# Calculated surface energy, work function and mean nearest-neighbour distance of films with (11-20) faces

For 16 films with (11-20) faces, the surface energy, work function and mean nearest-neighbour distance were calculated with r2SCAN, using VASP. The results are given in the table below.

| crystal | crystal structure | film | surface energy (J/m²) | work function (eV) | mean nearest-neighbour distance (Å) |
|---|---|---|---|---|---|
| Al3Ir(11-20) | R-3m | 5.8 Å | 1.6 | 4.45 | 2.5490 |
| NiAg(11-20) | WC type | 8.1 Å | 1.1 | 4.17 | 2.4815 |
| CaSi2(11-20) | R-3m | 3.9 Å | 0.9 | 3.63 | 2.5073 |
| Ag(11-20) | R-3m | 7.1 Å | 1.1 | 4.18 | 2.8169 |
| TaSiC2(11-20) | R3m | 8.0 Å | 2.0 | 4.16 | 1.9018 |
| B3SbAs2(11-20) | P3m1 | 5.2 Å | 1.4 | 5.35 | 2.0764 |
| NiS(11-20) | R3m | 14.1 Å | 0.7 | 5.44 | 2.2081 |
| BaAgF6(11-20) | R-3m | 11.3 Å | 0.2 | 7.87 | 2.0779 |
| ZrNbC2(11-20) | R-3m | 4.8 Å | 3.4 | 3.66 | 2.1965 |
| NaCu4S4(11-20) | P-3m1 | 3.8 Å | 0.4 | 4.31 | 2.1941 |
| NaCrSe2(11-20) | R-3m | 3.7 Å | 0.6 | 4.27 | 2.5385 |
| CdSnAs2(11-20) | R-3m | 6.0 Å | 0.7 | 4.59 | 2.6892 |
| Cu2AsCl(11-20) | P3m1 | 8.3 Å | 0.2 | 5.46 | 2.2477 |
| NbVCO(11-20) | R3m | 4.6 Å | 2.6 | 3.58 | 2.0023 |
| AuPt(11-20) | WC type | 9.7 Å | 1.4 | 5.18 | 2.6991 |
| ZrBeB(11-20) | P-6m2 | 6.8 Å | 3.0 | 3.57 | 2.0755 |

In most cases, the crystals with a larger work function are those with a lower surface energy. An exception is found in Al3Ir(11-20) and CaSi2(11-20): although the work function of Al3Ir(11-20) is larger (4.45 eV against 3.63 eV), its surface energy is higher than that of CaSi2(11-20) (1.6 J/m² against 0.9 J/m²). For the 3 crystals that contain carbon, the work function averages 3.80 eV. The other crystals average 4.81 eV.